## Computed lattice parameter a and band gap, crystals of space group Fm-3m that contain chlorine

Calculations with PBE in the unnamed plane-wave code gave the lattice parameter a and band gap of the 9 crystals of space group Fm-3m that contain chlorine in this table. As a rule, PBE band gaps are smaller than measured band gaps.

\begin{tabular}{lrr}
\hline
crystal & a (Å) & band gap (eV) \\
\hline
Cs2PtCl6 & 10.594 & 2.020 \\
K3MoCl6 & 10.809 & 1.608 \\
Cs2HfCl6 & 10.758 & 4.233 \\
Cs2InTlCl6 & 11.259 & 2.502 \\
Rb2TiCl6 & 10.259 & 2.179 \\
K2LuAgCl6 & 10.614 & 3.385 \\
Tl2WCl6 & 10.071 & 0.000 \\
Na6MnCl8 & 11.334 & 2.554 \\
CsTlCl3 & 11.339 & 1.032 \\
\hline
\end{tabular}

The band gap ranges from 0.000 eV for Tl2WCl6 to 4.233 eV for Cs2HfCl6. Across this table, band gap and lattice parameter a vary without a clear connection. Those that contain thallium, 3 in all, average 1.178 eV in band gap. The remaining crystals average 2.663 eV.